The density, formation energy and volume per atom of 7 crystals of space group I-4m2 are listed in the table below. All values were calculated at the PET-OMAD-S level with UPET.

```
crystal     density (g/cm³)  formation energy (eV/atom)  volume per atom (Å³)
Si5C                   2.58                        0.19                 16.34
KLiZnS2                2.93                       -1.15                 19.89
Ga5As2P3               4.65                       -0.36                 21.10
GaSb                   6.95                        0.02                 22.87
Ca4SbBr2N              3.68                       -1.35                 25.72
GaIn4SbAs4             5.58                       -0.17                 28.29
In5Sb2P3               5.25                       -0.11                 28.81
```

Crystals with a higher density tend to have a larger volume per atom as well. A deviation is observed for GaSb compared with In5Sb2P3. Its density is higher (6.95 g/cm³ against 5.25 g/cm³), but its volume per atom (22.87 Å³) is smaller than that of In5Sb2P3 (28.81 Å³). The mean atomic mass (in u) divided by the volume per atom (in Å³) gives the density, which is converted to g/cm³ by a factor of 1.6605. Averaged over the 4 crystals that contain antimony, the volume per atom is 26.42 Å³. For the rest of the table, the average is 19.11 Å³. The smallest volume per atom is obtained for Si5C, with 16.34 Å³, and the largest for In5Sb2P3, with 28.81 Å³.